**Table of mean nearest-neighbour distance, density of states near the Fermi level and work function: films with (001) faces**

I computed the mean nearest-neighbour distance, density of states near the Fermi level and work function for 10 films with (001) faces with PBEsol, using GPAW, and collect the results in the following table.

| crystal | crystal structure | film | mean nearest-neighbour distance (Å) | DOS within 0.2 eV of the Fermi level (states/eV per atom) | work function (eV) |
|---|---|---|---|---|---|
| FeCo(001) | Imma | 7.9 Å | 2.39 | 0.80 | 5.0 |
| Co4BP3(001) | – | 11 Å, B at the surface | 2.12 | 0.53 | 4.9 |
| Co(001) | fcc | 13.8 Å | 2.43 | 1.16 | 4.8 |
| VWMo(001) | – | 13 Å, Mo at the surface | 2.57 | 0.71 | 4.6 |
| FeNi(001) | Pmma | 8.6 Å | 2.43 | 0.77 | 4.6 |
| RhTe2(001) | Pa-3 | 12.9 Å | 2.61 | 0.49 | 4.5 |
| Ga4Ni3(001) | C2/m | 4.6 Å | 2.38 | 0.56 | 4.5 |
| Ta(001) | bcc | 13.1 Å | 2.78 | 0.96 | 3.9 |
| TiRuGe(001) | – | 12 Å, Ti at the surface | 2.58 | 0.47 | 3.9 |
| Y5Ru2(001) | C2/c | 10.7 Å | 2.70 | 0.81 | 3.3 |

I find the largest mean nearest-neighbour distance for Ta(001) (2.78 Å) and the smallest for Co4BP3(001) (2.12 Å). The work function and the mean nearest-neighbour distance tend to move in opposite directions: where the work function is larger, the mean nearest-neighbour distance is mostly smaller. One counterexample is Co(001) compared with Ga4Ni3(001). Its work function is larger (4.8 eV versus 4.5 eV), while its mean nearest-neighbour distance is larger (2.43 Å versus 2.38 Å).